# Density of states near the Fermi level and Fermi velocity of crystals that contain iridium

Using FLEUR MaX-R8.1 with PBE, we calculated the density of states near the Fermi level and Fermi velocity of 15 crystals that contain iridium. The table summarises these values. Before these calculations, the structures were relaxed with a different method, PBEsol. Unlike the other columns, the mean atomic mass needs no calculation of the crystal. The formula fixes it.

\begin{tabular}{lrrr}
\hline
crystal & DOS within 0.2 eV of the Fermi level (states/eV per atom) & mean atomic mass (u) & mean Fermi velocity (×10⁵ m/s) \\
\hline
Al3Ir (Cu3Au type) & 0.3 & 68.3 & 9.380 \\
NbIr (P4/mmm) & 0.8 & 142.6 & 6.237 \\
TaIrRuGe (P4mm) & 0.5 & 136.7 & 5.756 \\
AlCuIr (P3m1) & 0.4 & 94.2 & 5.619 \\
CuAgIrRu (P3m1) & 0.7 & 116.2 & 4.736 \\
NiIrSi2 (P4mm) & 0.4 & 76.8 & 4.371 \\
AgIr (Cmmm) & 1.0 & 150.0 & 4.056 \\
AlCuIrRu (P3m1) & 0.6 & 96.0 & 3.759 \\
CoPtIrRu (P4mm) & 1.1 & 136.8 & 3.653 \\
FeNiPtIr (P2/m) & 1.1 & 125.5 & 3.426 \\
TaCo2Ir (P4/mmm) & 0.8 & 122.8 & 3.184 \\
Pt3Ir (P-6m2) & 1.7 & 194.4 & 3.127 \\
AuIr (WC type) & 1.5 & 194.6 & 2.996 \\
Cu2AgIr (I-4m2) & 0.7 & 106.8 & 2.647 \\
CoNiIrMo (Pmmm) & 1.1 & 101.4 & 2.431 \\
\hline
\end{tabular}

The density of states near the Fermi level ranges from 0.3 states/eV per atom for Al3Ir up to 1.7 states/eV per atom for Pt3Ir. There is a general tendency for the density of states near the Fermi level to be higher in crystals whose mean atomic mass is higher. Compare TaIrRuGe with CoNiIrMo. Although the mean atomic mass of TaIrRuGe (136.7 u) is higher than that of CoNiIrMo (101.4 u), the density of states near the Fermi level of TaIrRuGe (0.5 states/eV per atom) is lower than that of CoNiIrMo (1.1 states/eV per atom). NbIr and FeNiPtIr form a further exception. The mean atomic mass of NbIr is higher (142.6 u against 125.5 u for FeNiPtIr), while the density of states near the Fermi level of NbIr is lower, with 0.8 states/eV per atom against 1.1 states/eV per atom. Although TaIrRuGe and CoPtIrRu share nearly the same mean atomic mass, 136.7 u and 136.8 u, they differ clearly in density of states near the Fermi level, which is 0.5 states/eV per atom for TaIrRuGe and 1.1 states/eV per atom for CoPtIrRu. The 3 crystals that contain platinum have a mean density of states near the Fermi level of 1.3 states/eV per atom, while the others have a mean of 0.7 states/eV per atom.